### Calculated distance to the site's neighbours and density of states near the Fermi level for point defects in crystals that contain nitrogen

Below you find the distance to the site's neighbours and density of states near the Fermi level of 7 point defects in crystals that contain nitrogen. None of these values were measured. They were calculated with PBE in the unnamed plane-wave code.

```
crystal    crystal structure                      defect  mean distance to neighbours (Å)  DOS within 0.4 eV of the Fermi level (states/eV per atom)
HfTaCr4N6               P3m1                    8.33% Ru                             2.23                                                       0.56
WMoN2                   Pmm2  Zr-doped, cell of 32 atoms                             2.25                                                       0.51
CrMoCN                  P3m1  Sb-doped, cell of 36 atoms                             2.33                                                       0.50
HfTi2N3                 P2/m   S-doped, cell of 24 atoms                             2.38                                                       0.42
YPd3I2N2                  Cc  Br-doped, cell of 32 atoms                             2.74                                                       0.40
TaWN2                   Pmm2                     4.17% C                             2.20                                                       0.37
HfN                rock salt  Nb-doped, cell of 54 atoms                             2.31                                                       0.30
```

- Which crystal has the highest density of states near the Fermi level? The answer is HfTaCr4N6 with 8.33% Ru, with 0.56 states/eV per atom. The lowest density of states near the Fermi level is found for Nb-doped HfN, with 0.30 states/eV per atom.
- The density of states near the Fermi level does not rise or fall in any clear way with the distance to the site's neighbours. For these crystals, the two seem unrelated.
- Sb-doped CrMoCN and Nb-doped HfN make an instructive pair. The distance to the site's neighbours is 2.33 Å for Sb-doped CrMoCN and 2.31 Å for Nb-doped HfN. The density of states near the Fermi level, however, is 0.50 states/eV per atom for Sb-doped CrMoCN and 0.30 states/eV per atom for Nb-doped HfN.